I calculated the minimum direct gap and effective electron mass of 7 crystals that contain gold with PBEsol, using VASP 6.6.1, and collect the results in the table below. Before these calculations, I had relaxed all structures with PBE. The present results do not establish that every crystal considered here can be synthesized. Some of them are known only from calculations.

| crystal | minimum direct gap (eV) | electron mass (mₑ) |
|---|---|---|
| Na3AuI4 (R-3m) | 1.34 | 0.278 |
| Cs2NaAuCl6 (I4/mmm) | 1.01 | 1.729 |
| Cs2Au2IBr5 (Fmm2) | 0.68 | 0.223 |
| Ga4Au4TeSe6S (Amm2) | 0.59 | 0.474 |
| Cs2Au2Br5F (Fmm2) | 1.05 | 0.398 |
| LiAuO (Fddd) | 0.71 | 1.263 |
| TlAu3S2 (C2/m) | 0.72 | 0.254 |

The calculated minimum direct gap is smallest for Ga4Au4TeSe6S, with 0.59 eV, and largest for Na3AuI4, with 1.34 eV. Knowing the effective electron mass of a crystal here gives no clear indication of its minimum direct gap.